**Calculated change in volume per atom and substitution energy for point defects in crystals that contain silicon**

Each row is one of 14 point defects in crystals that contain silicon. The columns give change in volume per atom and substitution energy. Every value was calculated with r2SCAN, using the unnamed plane-wave code.

| crystal | crystal structure | defect | change in volume (%) | substitution energy (eV) |
|---|---|---|---|---|
| ZnAg6Si | Pmm2 | Li-doped, cell of 32 atoms | 0.4 | -0.93 |
| Si5Sn3 | Amm2 | Ga-doped, cell of 32 atoms | -1.5 | -0.49 |
| Pt2SiGe | Pm | In-doped, cell of 32 atoms | 1.1 | -0.29 |
| CaSi2 | R-3m | Ge-doped, −1.2% biaxial strain in the (0001) plane, cell of 48 atoms | 0.0 | -0.11 |
| TiTaSi4 | F222 | Zr-doped, cell of 36 atoms | 1.4 | 0.21 |
| Y2Al3SiSn | Cm | In-doped, cell of 28 atoms | 0.0 | 0.24 |
| La2FeCoSi2 | P-4m2 | Ge-doped, cell of 24 atoms | 0.2 | 0.28 |
| TiCoSi | P-62m | Nb-doped, cell of 27 atoms | 0.4 | 0.49 |
| Nb5Si3 | P6_3/mcm | Al-doped, cell of 32 atoms | 0.6 | 1.01 |
| Ti5Si3 | P6_3/mcm | Al-doped, cell of 48 atoms | 0.5 | 1.36 |
| YIr2Si2 | I4/mmm | Sn-doped, cell of 25 atoms | 2.7 | 2.00 |
| WSi2 | I4/mmm | Au-doped, cell of 27 atoms | 2.1 | 2.96 |
| Si3GeO8 | P2/m | Ga-doped, cell of 48 atoms | 1.7 | 4.40 |
| SiO2 | P3_221 | Ir-doped, cell of 27 atoms | 4.2 | 10.24 |

Sorting by change in volume per atom roughly sorts by substitution energy too. The crystals with a larger change in volume per atom mostly show a higher substitution energy. The trend fails for In-doped Pt2SiGe and Ge-doped La2FeCoSi2. By change in volume per atom, In-doped Pt2SiGe is ahead: 1.1 % against 0.2 %. By substitution energy, the result is lower for In-doped Pt2SiGe: -0.29 eV against 0.28 eV. Another departure involves Li-doped ZnAg6Si and Ge-doped CaSi2. With 0.4 %, Li-doped ZnAg6Si exceeds the 0.0 % of Ge-doped CaSi2 in change in volume per atom. The substitution energy of Li-doped ZnAg6Si still does not follow. At -0.93 eV, it is lower than the -0.11 eV of Ge-doped CaSi2.